Computed values for crystals that contain nickel: volume per atom and shear modulus

Below are the volume per atom and shear modulus of 17 crystals that contain nickel. All values come from calculations with EAM in LAMMPS 22 Jul 2025. The calculations say nothing about whether all of these crystals can be made. Some of them have so far only been described on paper.

| crystal | structure | volume per atom (Å³) | shear modulus (GPa) |
|---|---|---|---|
| Ta8NiPt3 | P422 | 17.2 | 54.9 |
| NiPd3 | Cu3Au type | 14.0 | 53.2 |
| Fe2NiPt5 | I4/mmm | 13.4 | 68.0 |
| Ni2PdPt2 | Cm | 13.2 | 56.9 |
| Co2Ni2CuPd3 | Pmm2 | 12.7 | 49.5 |
| CoNi6Pt7 | C2/m | 12.6 | 58.0 |
| Fe3Ni4Pd2Pt3 | Pmm2 | 12.6 | 53.4 |
| CoNi2PdPt | Pc | 12.6 | 57.6 |
| Fe2NiPd | Pmm2 | 12.5 | 42.0 |
| FeNiCuPd | Pmm2 | 12.5 | 41.8 |
| Fe2Ni5Pd | I4/mmm | 11.7 | 61.5 |
| Fe2CoNi3Pt2 | Pmmm | 11.7 | 54.2 |
| Co4Ni8PdPt | P2/m | 11.6 | 67.5 |
| FeNi2Pt | Pm | 11.6 | 56.7 |
| Fe4Co2NiPt | C2/m | 11.5 | 41.4 |
| Fe3Ni7Pt2 | Pmmm | 11.4 | 61.0 |
| Fe2Ni5Pt | Pmm2 | 11.3 | 63.6 |

The volume per atom ranges from 11.3 Å³ for Fe2Ni5Pt to 17.2 Å³ for Ta8NiPt3. Sorting the crystals by volume per atom leaves the shear modulus without any clear order, so the two appear unrelated in this set. Among the crystals, 10 contain iron. Their mean volume per atom is 12.0 Å³, while the other crystals have a mean of 13.4 Å³.